Calculations with PET-OMat-S+D3(BJ), carried out in UPET 0.3.1, give the maximum zone-centre phonon frequency without LO shift, minimum optical phonon frequency and mean nearest-neighbour distance of the 8 crystals of three elements listed below. No calculation is needed for the mean atomic mass, which is given by the formula.

| crystal | structure | max. phonon at Γ, no LO shift (cm⁻¹) | min. optical phonon at Γ (cm⁻¹) | mean nearest-neighbour distance (Å) | mean atomic mass (u) |
|---|---|---|---|---|---|
| Ca6GeO8 | Fm-3m | 514 | 131.88 | 2.18 | 29 |
| ZrHfCl8 | P2 | 392 | 41.14 | 2.39 | 55 |
| GaInS3 | Cmc2_1 | 377 | 39.92 | 2.34 | 56 |
| Zn3TeSe2 | I-4m2 | 220 | 49.53 | 2.49 | 80 |
| GaIn2As3 | P3m1 | 244 | 36.03 | 2.55 | 87 |
| GaInSb2 | Pmc2_1 | 207 | 25.97 | 2.70 | 107 |
| YNiBi | half-Heusler | 188 | 153.99 | 2.77 | 119 |
| AlInBi2 | P-4m2 | 276 | 22.90 | 2.81 | 140 |

The mean nearest-neighbour distance spans from 2.18 Å for Ca6GeO8 up to 2.81 Å for AlInBi2. On the whole, a larger mean nearest-neighbour distance goes with a higher mean atomic mass in this table. An exception to the tendency is found in ZrHfCl8 and GaInS3, where the mean nearest-neighbour distance is larger for ZrHfCl8 (2.39 Å versus 2.34 Å) while the mean atomic mass of ZrHfCl8 is lower (55 u versus 56 u).